Results for point defects in crystals that contain yttrium: defect formation energy, maximum shift of a host atom and outward shift of the neighbours

This brief records the defect formation energy, maximum shift of a host atom and outward shift of the neighbours calculated for 9 point defects in crystals that contain yttrium. All values came from PBEsol calculations run in VASP 6.6.1.

| crystal | crystal structure | defect | defect formation energy (eV) | max. shift of a host atom (Å) | mean outward shift of neighbours (Å) |
|---|---|---|---|---|---|
| YNbO4 | P2/c | Y-on-Nb antisite, cell of 24 atoms | 3.8 | 0.35 | 0.25 |
| Y2Sc2AlN5 | R3m | Y vacancy (site 1 of 2), cell of 29 atoms | 8.6 | 0.17 | 0.16 |
| Y2ScAlN4 | P2/m | Y vacancy (site 1 of 2), cell of 31 atoms | 8.0 | 0.17 | 0.16 |
| LiYS2 | R-3m | S vacancy, cell of 27 atoms | 4.6 | 0.13 | 0.06 |
| YPt2Si2 | P4/nmm | Si-on-Pt antisite (4-fold site), cell of 30 atoms | 1.3 | 0.06 | 0.06 |
| Y4AlInN6 | P3m1 | In-on-Y antisite (site 4 of 4), cell of 36 atoms | 3.9 | 0.16 | -0.02 |
| Lu2YF9 | P-3m1 | F vacancy (site 1 of 5), cell of 35 atoms | 6.4 | 0.10 | -0.06 |
| NaLiY2O4 | P2_1 | Li-on-Na antisite, cell of 32 atoms | -0.6 | 0.10 | -0.09 |
| YAuPb | half-Heusler | Y-on-Pb antisite, cell of 24 atoms | 1.4 | 0.11 | -0.11 |

Across the table, the outward shift of the neighbours ranged from -0.11 Å for the Y-on-Pb antisite in YAuPb to 0.25 Å for the Y-on-Nb antisite in YNbO4. The maximum shift of a host atom mostly rose with the outward shift of the neighbours across the table. An exception appeared between the Si-on-Pt antisite in YPt2Si2 and the Y-on-Pb antisite in YAuPb. The outward shift of the neighbours was 0.06 Å for the Si-on-Pt antisite in YPt2Si2 and -0.11 Å for the Y-on-Pb antisite in YAuPb, but the maximum shift of a host atom was 0.06 Å and 0.11 Å, so the maximum shift of a host atom of the Si-on-Pt antisite in YPt2Si2 was smaller. Only neutral defects were considered, and the pure elements served as the reservoirs for exchanged atoms.